**Table: electron affinity and ionisation energy for films that contain zinc**

For 16 films that contain zinc we calculated the electron affinity and ionisation energy with HSE06@PBE in GPAW 26.7.0, and the results are in the table below. Before these calculations, all structures were relaxed with PBEsol.

```
crystal,crystal structure,film,electron affinity (eV),ionisation energy (eV)
Na2Zn2S3(010),P2_1/c,3.5 Å,1.92,5.57
BaZnAsF(100),P4/nmm,8.4 Å,2.32,4.01
Zn4TeSe2S(11-20),P3m1,4.0 Å,2.80,6.60
MgZnHgS3(11-20),P3m1,4.0 Å,3.23,7.08
Mg3ZnO4(010),C2/m,4.5 Å,3.30,5.63
Zn3Te2Se(100),Imm2,6.3 Å,3.41,5.89
Zn5Te4Se(100),I-4,9.5 Å,3.58,5.75
Zn2Cd2Te3Se(11-20),–,"9 Å, Se at the surface",3.63,5.82
ZnCd2SeS2(100),I-4m2,6.1 Å,3.75,6.21
Zn2HgSeS2(100),Imm2,5.9 Å,3.76,6.41
MgZnCdO3(010),Cm,6.6 Å,4.06,7.09
ZnSnSbAs(110),–,"9 Å, As at the surface",4.26,4.99
ZnO(100),P4_2/mnm,8.3 Å,4.28,7.16
ZnSiO3(100),C2/m,11.8 Å,4.47,7.79
Zn2GeO4(110),I-42d,7.6 Å,4.94,8.91
Zn2CdO3(010),Imm2,20.0 Å,5.74,7.47
```

- Zn2CdO3(010) comes out with the largest electron affinity, at 5.74 eV, while Na2Zn2S3(010) has the smallest electron affinity, at 1.92 eV.
- There is a rough trend that the ionisation energy is higher where the electron affinity is larger.
- ZnSnSbAs(110) and Zn4TeSe2S(11-20) do not follow this. The electron affinity of ZnSnSbAs(110) is larger (4.26 eV versus 2.80 eV), but its ionisation energy of 4.99 eV is lower than the 6.60 eV of Zn4TeSe2S(11-20).
- Zn2Cd2Te3Se(11-20) and MgZnHgS3(11-20) are a further case. With an electron affinity of 3.63 eV against 3.23 eV, Zn2Cd2Te3Se(11-20) has the larger electron affinity, and still its ionisation energy is lower: 5.82 eV for Zn2Cd2Te3Se(11-20), 7.08 eV for MgZnHgS3(11-20).
- Compare ZnSnSbAs(110) and ZnO(100). Their electron affinities are close, 4.26 eV and 4.28 eV, while their ionisation energies are clearly apart, 4.99 eV and 7.16 eV.